This data set lists the density of states near the Fermi level and Fermi velocity of 7 crystals of three elements. All values were calculated with RPBE in VASP 6.6.1. Structures were taken as relaxed with LDA prior to the calculations reported here.

```
crystal	DOS within 0.2 eV of the Fermi level (states/eV per atom)	mean Fermi velocity (×10⁵ m/s)
VBC (P-6m2)	0.6	4.5
Al2CoCu (P4/mmm)	0.5	4.5
Fe2CoCu (Pmmm)	0.9	3.0
YTaC2 (R-3m)	0.2	5.1
HfMoN2 (P-6m2)	0.6	2.9
Ti2InAg (P4mm)	1.0	2.6
TaVF (Cm)	0.5	3.8
```

In most cases, the entries with a higher Fermi velocity are those with a lower density of states near the Fermi level. The trend does not hold for VBC and TaVF. Although VBC has the higher Fermi velocity of the two (4.5 ×10⁵ m/s versus 3.8 ×10⁵ m/s), its density of states near the Fermi level of 0.6 states/eV per atom is higher than that of TaVF (0.5 states/eV per atom).